I ran r2SCAN calculations in VASP 6.6.1 on 18 crystals that contain indium, and the table below collects their effective electron mass and minimum direct gap. Before these calculations, all structures were relaxed with PBE+D3(BJ). The mean atomic mass is not a calculated result. It follows directly from the formula.

```
crystal     structure  electron mass (mₑ)  mean atomic mass (u)  minimum direct gap (eV)
ScInO3           P3m1               0.316                    42                    1.594
LiInPCl           R3m               0.474                    47                    1.896
AlGa2InS4        P3m1               0.693                    51                    2.003
InAgCl4          C2/m               0.496                    61                    2.298
InSb3S6           R3m               0.231                    67                    0.583
LiInPI            R3m               0.406                    70                    1.306
GaIn3Se2S2       P3m1               0.155                    80                    0.916
MgIn2Se4         R-3m               0.132                    81                    0.878
GaInSe2           R3m               0.111                    86                    0.748
GaIn2Se3         C2/m               0.202                    89                    1.366
InSbSe3           R3m               0.181                    95                    0.608
GaIn3TeSe3       P3m1               0.106                    97                    0.747
GaInTeSe          R3m               0.101                    98                    0.761
AlGa2InTe4       P3m1               0.287                    99                    1.020
In4Te2SeS        P3m1               0.100                   103                    0.607
In6Te3Se2S         Cm               0.082                   105                    0.412
In2TeSe            Cm               0.097                   109                    0.582
InAgI4           P2/m               0.741                   122                    1.152
```

- Of all entries, InAgI4 shows the largest effective electron mass, 0.741 mₑ. At the other end is In6Te3Se2S, with 0.082 mₑ.
- The effective electron mass and the minimum direct gap tend to rise together in this table.
- I note an exception in InSb3S6 and GaInTeSe. The effective electron mass is 0.231 mₑ for InSb3S6 and 0.101 mₑ for GaInTeSe, and the minimum direct gap is 0.583 eV and 0.761 eV, so the minimum direct gap of InSb3S6 is smaller.